In this example we consider 6 point defects in crystals that contain oxygen. For each of them the maximum atomic spin moment and gap between filled and empty levels were calculated at the HSE06 level using the unnamed plane-wave code, and the results are collected in the following table. The crystal structures used here had previously been relaxed with PBEsol.

```json
[
  {"crystal": "MgZnO2", "crystal structure": "R-3m", "defect": "6.25% Au, −1.5% biaxial strain in the (0001) plane", "max. spin moment of an atom (μB)": 0.50, "gap between filled and empty levels (eV)": 0.000},
  {"crystal": "La2Ti2O7", "crystal structure": "Cmc2_1", "defect": "In-doped, cell of 44 atoms", "max. spin moment of an atom (μB)": 0.53, "gap between filled and empty levels (eV)": 1.855},
  {"crystal": "ZrO2", "crystal structure": "P2_1/c", "defect": "Rh-doped, cell of 24 atoms", "max. spin moment of an atom (μB)": 0.60, "gap between filled and empty levels (eV)": 1.929},
  {"crystal": "LuScSi2O7", "crystal structure": "C2", "defect": "Si vacancy, cell of 32 atoms", "max. spin moment of an atom (μB)": 0.90, "gap between filled and empty levels (eV)": 2.671},
  {"crystal": "Ba2CoO4", "crystal structure": "Pnma", "defect": "O vacancy (3-fold site), cell of 27 atoms", "max. spin moment of an atom (μB)": 3.03, "gap between filled and empty levels (eV)": 1.191},
  {"crystal": "NiO", "crystal structure": "R-3m", "defect": "Mn-doped, cell of 28 atoms", "max. spin moment of an atom (μB)": 4.29, "gap between filled and empty levels (eV)": 3.358}
]
```

When we compare gap between filled and empty levels and maximum atomic spin moment, we find that the two tend to rise together: a larger gap between filled and empty levels mostly goes with a larger maximum atomic spin moment. The tendency does not hold for every pair. Compare Rh-doped ZrO2 and the O vacancy in Ba2CoO4: Rh-doped ZrO2 has the larger gap between filled and empty levels (1.929 eV against 1.191 eV), while its maximum atomic spin moment is smaller (0.60 μB against 3.03 μB).